# Crystals of space group R-3c compared by band gaps

The rows hold 7 crystals of space group R-3c. Their band gaps are calculated values, obtained with TPSS in VASP. PBEsol was used for the relaxation that preceded these calculations. Mean atomic masses follow from the formulas. They are not results of the calculations.

```
crystal,band gap (eV),mean atomic mass (u)
LuBO3,5.19,46.8
LuWAs3,0.00,116.7
LuBS3,2.29,56.4
LuBSe3,1.73,84.5
MgCO3,5.28,16.9
Sr3LiIrO6,0.00,50.7
In2S3,0.81,65.2
```

Crystals with a higher mean atomic mass tend to have a smaller band gap. One exception is LuBSe3. Its mean atomic mass is higher than that of Sr3LiIrO6, 84.5 u against 50.7 u. Yet its band gap is larger, 1.73 eV against 0.00 eV.